Calculated minimum direct gap and effective electron mass for crystals that contain chlorine

Listed are 7 crystals that contain chlorine with their minimum direct gap and effective electron mass, as calculated with PBE in VASP. The underlying structures come from a prior relaxation with PBE+D3(BJ). Mean atomic masses are taken from the formulas, not from the calculations.

```
crystal           mean atomic mass (u)  minimum direct gap (eV)  electron mass (mₑ)
CdHgCl4 (C2/m)                    75.8                      2.6                 0.4
HfCl4 (P2/c)                      64.1                      3.9                 2.6
ZnCdCl4 (P2/m)                    53.3                      3.7                 0.4
ZnCdCl4 (C2/m)                    53.3                      3.8                 0.4
SnCl4 (P2/c)                      52.1                      2.3                 0.8
ZrSnN2Cl2 (C2/m)                  51.5                      1.6                 0.7
MgCdCl4 (C2/m)                    46.4                      4.1                 0.5
```

The effective electron mass varies without clear regard to the minimum direct gap.